# Surface energy and mean nearest-neighbour distance of films with (0001) faces that contain oxygen

For 6 films with (0001) faces that contain oxygen, surface energy and mean nearest-neighbour distance were calculated with SevenNet-l3i5+D3(BJ) using SevenNet. The results are tabulated below.

| crystal | crystal structure | film | surface energy (J/m²) | mean nearest-neighbour distance (Å) |
|---|---|---|---|---|
| SiO2(0001) | P3_221 | 7.3 Å | 2.41 | 1.590 |
| Al2O3(0001) | R-3c | 6.5 Å | 1.94 | 1.784 |
| GaInO3(0001) | R-3 | 14.1 Å | 1.31 | 1.999 |
| In2O3(0001) | R-3c | 4.8 Å | 1.33 | 2.047 |
| Y2O3(0001) | R-3c | 12.4 Å | 1.59 | 2.192 |
| La2O3(0001) | P-3m1 | 6.2 Å | 0.92 | 2.422 |

The highest surface energy is found for SiO2(0001) and the lowest surface energy for La2O3(0001), at 2.41 J/m² and 0.92 J/m². Where the mean nearest-neighbour distance is larger, the surface energy is mostly lower. One exception is Y2O3(0001) compared with GaInO3(0001): its mean nearest-neighbour distance is larger (2.192 Å against 1.999 Å), but its surface energy is higher (1.59 J/m² against 1.31 J/m²).